Point defects in crystals that contain oxygen compared by change in volume per atom and distance to the site's neighbours

The table below lists the change in volume per atom and distance to the site's neighbours of 19 point defects in crystals that contain oxygen, all calculated with SevenNet-l3i5 in SevenNet 0.13.0.

| crystal | crystal structure | defect | change in volume (%) | mean distance to neighbours (Å) |
|---|---|---|---|---|
| SiO2 | P4_2/mnm | P-doped, cell of 24 atoms | 5.603 | 2.0767 |
| LiAlO2 | P4_12_12 | 12.5% N | 2.506 | 2.0490 |
| CO2 | P4_12_12 | 25% Sb | 29.273 | 2.0619 |
| TiZnO3 | R3c | As-doped, cell of 40 atoms | 4.820 | 2.3630 |
| TaNO | P2_1/c | Cl-doped, cell of 24 atoms | 2.664 | 2.4227 |
| SrWO4 | I4_1/amd | 12.5% V | -0.896 | 1.7473 |
| MgIn4CdO8 | F-43m | 12.5% H | 0.678 | 2.2133 |
| Si3GeO8 | Cmmm | B-doped, cell of 24 atoms | 2.127 | 1.9393 |
| LuAgO2 | R-3m | Na-doped, cell of 28 atoms | 0.236 | 2.1785 |
| CaWO4 | I4_1/a | Nb-doped, cell of 24 atoms | -2.170 | 1.9118 |
| ScAl3O6 | R3 | Zn-doped, cell of 40 atoms | -0.446 | 2.1585 |
| Ca4Al6O13 | I-43m | N-doped, cell of 46 atoms | 1.069 | 2.4134 |
| Zr3Hf2O10 | I4/mmm | 10% N | 0.450 | 2.2425 |
| NaLiN2O6 | R-3 | Zn-doped, cell of 40 atoms | -1.389 | 2.1404 |
| La2BiO2 | I4/mmm | F-doped, cell of 25 atoms | -0.435 | 2.5199 |
| ZrHf3O8 | Pmm2 | V-doped, cell of 24 atoms | -0.277 | 1.8905 |
| La3Ni2O6 | I4/mmm | N-doped, cell of 33 atoms | 1.946 | 2.3302 |
| GaCuO2 | P6_3/mmc | 12.5% Zn | 0.562 | 2.0964 |
| HfTiO4 | Pmc2_1 | In-doped, cell of 24 atoms | 5.176 | 2.1224 |

Of the crystals listed, F-doped La2BiO2 has the largest distance to the site's neighbours (2.5199 Å) and SrWO4 with 12.5% V the smallest (1.7473 Å). The change in volume per atom and the distance to the site's neighbours show no obvious connection across these crystals.